This table collects calculated mean nearest-neighbour distance, work function and density of states near the Fermi level for 13 films that contain hafnium, obtained with PBE in the unnamed plane-wave code.

```
crystal	crystal structure	film	mean nearest-neighbour distance (Å)	work function (eV)	DOS within 0.2 eV of the Fermi level (states/eV per atom)
HfWO4(100)	Pmn2_1	9.1 Å	1.9605	2.86	0.3
HfN(001)	rock salt	20.4 Å	2.2318	2.29	0.3
HfTaC2(11-20)	R-3m	9.7 Å	2.1775	3.71	0.4
HfTa3NbC5(100)	–	9 Å, Hf at the surface	2.1406	3.71	0.4
HfWN2(11-20)	P-6m2	8.8 Å	2.1277	4.21	0.5
HfC(110)	rock salt	4.9 Å	2.2690	3.66	0.5
HfNbAl6(010)	C2/m	7.8 Å	2.6909	4.19	0.6
HfMoN2(11-20)	P-6m2	3.6 Å	2.0440	3.17	0.6
HfTiSbP(11-20)	P6_3mc	3.7 Å	2.5225	4.62	0.7
Hf4CuAuPt2(110)	–	9 Å, Au at the surface	2.7906	4.09	0.8
Hf4ZnCuPt2(110)	–	9 Å, Zn at the surface	2.7876	4.25	1.0
Hf4CdPt(100)	C2/m	5.8 Å	2.8724	3.85	2.1
Hf4CdPd(100)	C2/m	5.9 Å	2.9040	3.83	2.2
```

As a tendency, the mean nearest-neighbour distance increases with the density of states near the Fermi level, so crystals with a higher density of states near the Fermi level mostly show a larger mean nearest-neighbour distance. Compared with HfN(001), HfMoN2(11-20) has a higher density of states near the Fermi level (0.6 states/eV per atom against 0.3 states/eV per atom) but a smaller mean nearest-neighbour distance (2.0440 Å against 2.2318 Å), which runs against the trend. Another exception is found for HfWN2(11-20). With 0.5 states/eV per atom, its density of states near the Fermi level is higher than the 0.4 states/eV per atom of HfTaC2(11-20), but its mean nearest-neighbour distance (2.1277 Å) is smaller than that of HfTaC2(11-20) (2.1775 Å). The largest mean nearest-neighbour distance belongs to Hf4CdPd(100), at 2.9040 Å, while HfWO4(100) has the smallest, at 1.9605 Å.